### Computed values for crystals of space group R-3c: density, net spin moment per atom and mean nearest-neighbour distance

These are my PBEsol results from VASP for 12 crystals of space group R-3c, listing the density, net spin moment per atom and mean nearest-neighbour distance of each.

| crystal | density (g/cm³) | net moment per atom (μB) | mean nearest-neighbour distance (Å) |
|---|---|---|---|
| Gd2O3 | 8.04 | 2.80 | 2.26 |
| GdAlO3 | 7.54 | 1.40 | 1.97 |
| InFeO3 | 7.13 | 0.49 | 1.97 |
| Sr3Co2O6 | 5.81 | 0.36 | 2.08 |
| Sr3CoIrO6 | 6.99 | 0.36 | 2.15 |
| Cu2F3 | 5.32 | 0.20 | 2.06 |
| ScTiO3 | 4.38 | 0.19 | 2.00 |
| YTiO3 | 5.41 | 0.19 | 2.04 |
| NiCl3 | 3.71 | 0.19 | 2.27 |
| NaSr3IrO6 | 6.25 | 0.18 | 2.17 |
| LaCrSe3 | 6.38 | 0.00 | 2.58 |
| MoF3 | 4.31 | 0.00 | 2.03 |

The net spin moment per atom and the density follow each other fairly well: a larger net spin moment per atom mostly means a higher density, with some exceptions. It doesn't hold for every pair. For Cu2F3 I get a net spin moment per atom of 0.20 μB and a density of 5.32 g/cm³, for LaCrSe3 a net spin moment per atom of 0.00 μB and a density of 6.38 g/cm³, so Cu2F3 has the larger net spin moment per atom but its density is lower. Likewise, ScTiO3 has a larger net spin moment per atom than NaSr3IrO6 (0.19 μB compared with 0.18 μB), and still its density is lower, at 4.38 g/cm³ compared with 6.25 g/cm³.